Below are formation energy, mean nearest-neighbour distance and density for 12 crystals of space group P2_1. Every value is a calculated result. The calculations used PBE and were run in VASP 6.6.1.

| crystal | formation energy (eV/atom) | mean nearest-neighbour distance (Å) | density (g/cm³) |
|---|---|---|---|
| ScTaO4 | −3.1638 | 2.027 | 7.2 |
| HfSi2SnO8 | −2.5627 | 1.687 | 3.3 |
| HfSiN2O | −1.8281 | 1.751 | 5.3 |
| CsSbH2O4 | −1.2841 | 1.526 | 3.6 |
| ZrHfTi2N2 | −1.2475 | 2.147 | 7.7 |
| ZrTiSiGe | −0.7564 | 2.573 | 5.9 |
| FePdSi2 | −0.4170 | 2.368 | 7.2 |
| CoNiSiGe | −0.3274 | 2.352 | 7.6 |
| Ni2SiGe | −0.2664 | 2.376 | 7.3 |
| Mn2AlSb | −0.0200 | 2.535 | 7.0 |
| Si3Ge3Sn2 | 0.0893 | 2.463 | 4.4 |
| GePb3C2 | 1.1434 | 2.409 | 8.5 |

The mean nearest-neighbour distance is largest for ZrTiSiGe (2.573 Å) and smallest for CsSbH2O4 (1.526 Å). Sorting by formation energy gives a rough picture of the mean nearest-neighbour distance. Crystals with a higher formation energy mostly also have a larger mean nearest-neighbour distance. The tendency does not hold for every pair. For CsSbH2O4, the formation energy is higher than for ScTaO4 (−1.2841 eV/atom and −3.1638 eV/atom), but the mean nearest-neighbour distance is smaller (1.526 Å and 2.027 Å).

The results say nothing about whether every crystal can be made. Some of these crystals exist only on paper.